In this exercise we look at 11 crystals that contain manganese. Their degree of spin polarisation near the Fermi level and volume per atom were calculated with r2SCAN, using the unnamed plane-wave code, and are listed in the table.

```json
[
  {"crystal": "Mn4C3O", "structure": "R-3m", "degree of spin polarisation (%)": 3, "volume per atom (Å³)": 9.14},
  {"crystal": "MnZnNiRh", "structure": "Pmmm", "degree of spin polarisation (%)": 11, "volume per atom (Å³)": 12.86},
  {"crystal": "Mn5Ni4Pt", "structure": "P4/mmm", "degree of spin polarisation (%)": 12, "volume per atom (Å³)": 12.94},
  {"crystal": "MnGaNiRh", "structure": "Pmmm", "degree of spin polarisation (%)": 8, "volume per atom (Å³)": 13.02},
  {"crystal": "MnNi2Sb", "structure": "Heusler", "degree of spin polarisation (%)": 15, "volume per atom (Å³)": 13.70},
  {"crystal": "Na2MnN2", "structure": "P-3m1", "degree of spin polarisation (%)": 32, "volume per atom (Å³)": 13.94},
  {"crystal": "Mn2Pt3Ir3B2", "structure": "P4mm", "degree of spin polarisation (%)": 10, "volume per atom (Å³)": 14.03},
  {"crystal": "Mn6AlNi", "structure": "Pm-3", "degree of spin polarisation (%)": 42, "volume per atom (Å³)": 14.46},
  {"crystal": "MnFe2Pt5", "structure": "I4/mmm", "degree of spin polarisation (%)": 28, "volume per atom (Å³)": 14.58},
  {"crystal": "Mn3AlPt4", "structure": "Im-3m", "degree of spin polarisation (%)": 16, "volume per atom (Å³)": 14.90},
  {"crystal": "MnPt", "structure": "CsCl type", "degree of spin polarisation (%)": 32, "volume per atom (Å³)": 15.06}
]
```

Looking at the volume per atom column, the largest value belongs to MnPt (15.06 Å³) and the smallest to Mn4C3O (9.14 Å³). A higher degree of spin polarisation near the Fermi level mostly goes with a larger volume per atom in this table. Na2MnN2 goes against this tendency. Its degree of spin polarisation near the Fermi level is higher than that of Mn3AlPt4 (32 % against 16 %), yet its volume per atom, 13.94 Å³, is smaller than the 14.90 Å³ of Mn3AlPt4. For the 5 crystals that contain platinum, the volume per atom averages 14.30 Å³. The other crystals average 12.85 Å³.